For 7 crystals of space group Pm-3m I calculated the formation energy, density and volume per atom with r2SCAN, running the calculations in the unnamed plane-wave code. The results are in the table that follows. I did not calculate the mean atomic mass. It comes directly from the chemical formula.

| crystal | formation energy (eV/atom) | mean atomic mass (u) | density (g/cm³) | volume per atom (Å³) |
|---|---|---|---|---|
| Sc4O | -1.1806 | 39.2 | 3.4 | 18.887 |
| Y4O | -1.1484 | 74.3 | 5.0 | 24.441 |
| Si4GeSn3 | 0.4936 | 67.6 | 5.3 | 21.150 |
| Al8Fe4Co3Ni | -0.3684 | 42.2 | 6.1 | 11.394 |
| La4O | -1.2050 | 114.3 | 6.7 | 28.161 |
| CdPb3Te4 | -0.4578 | 155.6 | 7.8 | 33.167 |
| Ta3AlC | -0.1608 | 116.4 | 12.4 | 15.558 |

Crystals with a higher mean atomic mass mostly have a higher density as well. Y4O and Al8Fe4Co3Ni go against this: with 74.3 u against 42.2 u, Y4O has the higher mean atomic mass, while its density (5.0 g/cm³) is lower than that of Al8Fe4Co3Ni (6.1 g/cm³). Compared with Al8Fe4Co3Ni, Y4O has the heavier atoms and still the lower density, because its volume per atom of 24.441 Å³ exceeds the 11.394 Å³ of Al8Fe4Co3Ni.